Here we turn to 14 crystals of four elements. Their minimum optical phonon frequency, density and maximum zone-centre phonon frequency without LO shift, as listed in the table, come from calculations with PET-OMat-S performed in UPET. The mean atomic mass is not a calculated result. It follows directly from the chemical formula.

| crystal | structure | min. optical phonon at Γ (cm⁻¹) | density (g/cm³) | max. phonon at Γ, no LO shift (cm⁻¹) | mean atomic mass (u) |
|---|---|---|---|---|---|
| YScBN3 | Imm2 | -747.8 | 4.32 | 676.35 | 31.1 |
| HfNb2VN4 | P2/m | -183.5 | 9.13 | 581.79 | 58.9 |
| YSc4GaN6 | P4mm | -165.3 | 4.88 | 611.92 | 35.2 |
| NaTaSO2 | P4/mmm | -144.6 | 5.71 | 484.35 | 53.6 |
| Nb2Si3Sn2C3 | R3m | -58.0 | 5.73 | 873.68 | 54.4 |
| MgCd5Te3Se3 | P3m1 | 19.4 | 5.12 | 244.70 | 100.5 |
| Be2CdHgS4 | P3m1 | 27.4 | 4.74 | 606.40 | 57.4 |
| Zr2TiNbSi4 | Pmm2 | 30.8 | 5.39 | 369.34 | 54.4 |
| Ga3In2As4P | R3m | 34.0 | 5.00 | 312.58 | 76.9 |
| GaInBiAs | Pmm2 | 37.6 | 6.16 | 195.55 | 117.1 |
| MnZnCdS3 | Imm2 | 57.3 | 4.02 | 301.79 | 54.8 |
| Sc4AlInRu2 | Pmmm | 76.9 | 5.76 | 320.00 | 65.5 |
| RhRu3W2Mo2 | Pm | 78.2 | 13.45 | 225.05 | 120.7 |
| FeNiPdPt | Pmmm | 113.7 | 12.71 | 223.85 | 104.0 |

Of the crystals listed, FeNiPdPt has the highest minimum optical phonon frequency, at 113.7 cm⁻¹, and YScBN3 the lowest, at -747.8 cm⁻¹. Broadly speaking, maximum zone-centre phonon frequency without LO shift and minimum optical phonon frequency move in opposite directions: the crystals whose maximum zone-centre phonon frequency without LO shift is higher mostly show a lower minimum optical phonon frequency. Counter to this trend, the maximum zone-centre phonon frequency without LO shift of Nb2Si3Sn2C3 (873.68 cm⁻¹) is higher than that of HfNb2VN4 (581.79 cm⁻¹), and yet the minimum optical phonon frequency of Nb2Si3Sn2C3 (-58.0 cm⁻¹) is higher than that of HfNb2VN4 (-183.5 cm⁻¹). In the case of Sc4AlInRu2 and MgCd5Te3Se3, the trend fails as well. With 320.00 cm⁻¹, the maximum zone-centre phonon frequency without LO shift of Sc4AlInRu2 is higher than that of MgCd5Te3Se3 (244.70 cm⁻¹), whereas the minimum optical phonon frequency of Sc4AlInRu2, at 76.9 cm⁻¹, is higher than the 19.4 cm⁻¹ of MgCd5Te3Se3. Splitting the table, one finds a mean minimum optical phonon frequency of -365.5 cm⁻¹ among the 3 crystals that contain nitrogen and of 24.8 cm⁻¹ among the others.

By convention, the table lists imaginary phonon frequencies as negative numbers. A structure that shows one is therefore not stable in the form in which it was computed.